The data set covers 8 crystals of space group R3. For each of them it gives the degree of spin polarisation near the Fermi level, volume per atom and maximum atomic spin moment, calculated with PBEsol using VASP 6.6.1. Not all of the crystals here are known to be makeable, and calculations like these cannot show it. Some exist only on paper.

\begin{tabular}{lrrr}
\hline
crystal & degree of spin polarisation (\%) & volume per atom (Å³) & max. spin moment of an atom (μB) \\
\hline
BaNbFe2O6 & 21 & 12.06 & 3.506 \\
TiFe3O6 & 89 & 9.66 & 3.682 \\
Sc2TiInO6 & 66 & 11.63 & 0.621 \\
TiRu2BiO6 & 58 & 11.54 & 0.470 \\
Fe2BiAsO6 & 100 & 11.69 & 3.534 \\
NbMn2RuO6 & 100 & 10.83 & 4.245 \\
NaFeBi2O6 & 69 & 13.46 & 3.834 \\
Fe4Si3Sn & 65 & 12.07 & 1.370 \\
\hline
\end{tabular}

The largest maximum atomic spin moment in the table belongs to NbMn2RuO6, at 4.245 μB, and the smallest to TiRu2BiO6, at 0.470 μB. As a tendency, degree of spin polarisation near the Fermi level and maximum atomic spin moment rise together. Entries with a higher degree of spin polarisation near the Fermi level generally show a larger maximum atomic spin moment.

Against this tendency, Sc2TiInO6 has a higher degree of spin polarisation near the Fermi level than BaNbFe2O6 (66 % against 21 %) but a smaller maximum atomic spin moment (0.621 μB against 3.506 μB). A mean maximum atomic spin moment of 1.591 μB is found for the 3 crystals that contain titanium, and one of 3.298 μB for all others.